## Calculated elastic constant C33 and Debye temperature of crystals that contain germanium

Using SIESTA with WC, we computed the elastic constant C33 and Debye temperature of 8 crystals that contain germanium, and the table reports the results.

| crystal | structure | C33 (GPa) | elastic Debye temperature (K) |
|---|---|---|---|
| GeSn | P-3m1 | 101.30 | 217.50 |
| NaGe2 | CdI2 type | 34.43 | 234.10 |
| MgGeAs2 | I-42d | 64.99 | 274.61 |
| GeO2 | P3_121 | 114.09 | 300.25 |
| ZnGeAs2 | I-42d | 109.37 | 318.74 |
| HfGeO4 | I-4m2 | 234.47 | 401.01 |
| SiGe | P-6m2 | 184.63 | 438.59 |
| MgGeN2 | R3m | 289.63 | 556.42 |

Among these crystals, MgGeN2 has the highest Debye temperature, 556.42 K, and GeSn the lowest, 217.50 K. A higher Debye temperature is mostly accompanied by a higher elastic constant C33 in this set, though not in every case. Compared with GeSn, NaGe2 has a higher Debye temperature (234.10 K versus 217.50 K) but an elastic constant C33 that is lower (34.43 GPa versus 101.30 GPa), contrary to the general tendency.